## Computed ionisation energy and surface energy relative to the bulk and H2 for a set of films that contain silicon

The table below lists the ionisation energy and surface energy relative to the bulk and H2 of 7 films that contain silicon, calculated with PBE in the unnamed plane-wave code.

```
crystal,crystal structure,film,ionisation energy (eV),surface energy against bulk and H2 (J/m²)
SiC(10-10),P6_3mc,"8.0 Å, H-capped",5.0,-0.1
Si3Sn(11-20),R3m,"10.2 Å, H-capped",4.6,0.1
Si2Sn(11-20),P3m1,"8.3 Å, H-capped",4.7,0.1
Si3Ge(11-20),P3m1,"3.9 Å, H-capped",5.6,0.2
SiGe4Sn(11-20),P3m1,"8.3 Å, H-capped",4.5,0.2
SiGeSn(010),Cm,"8.4 Å, H-capped",4.7,0.3
SiGe(10-10),R-3m,"6.9 Å, H-capped",4.8,0.3
```

There is no obvious connection between the surface energy relative to the bulk and H2 and the ionisation energy of these crystals. Averaged over the 4 crystals that contain tin, the ionisation energy is 4.6 eV. The remaining crystals average 5.1 eV. The highest ionisation energy in the table belongs to Si3Ge(11-20), at 5.6 eV, and the lowest to SiGe4Sn(11-20), at 4.5 eV.